We computed volume per atom and density of states near the Fermi level with PBEsol in GPAW for 10 crystals that contain fluorine, and the table gives the results.

```
crystal    structure  volume per atom (Å³)  DOS within 0.2 eV of the Fermi level (states/eV per atom)
Na2TlWF6       Fm-3m                 19.98                                                       1.46
Ag2F       CdI2 type                 14.38                                                       0.12
Ti2INF2         Pmmm                 15.29                                                       0.38
Lu3Si2F        P-4m2                 21.04                                                       0.82
Hg3NF3         Pm-3m                 15.62                                                       0.10
PdPtF6           R-3                 13.24                                                       1.20
KNaVF6         F-43m                 15.46                                                       0.82
Na2CuBiF6     P4/mmm                 17.45                                                       0.11
ZnWF6            R-3                 13.08                                                       1.60
Ti2NClF2        Pmmm                 13.20                                                       0.42
```

The density of states near the Fermi level runs from 0.10 states/eV per atom for Hg3NF3 up to 1.60 states/eV per atom for ZnWF6. For these crystals, the volume per atom does not follow the density of states near the Fermi level in any consistent way.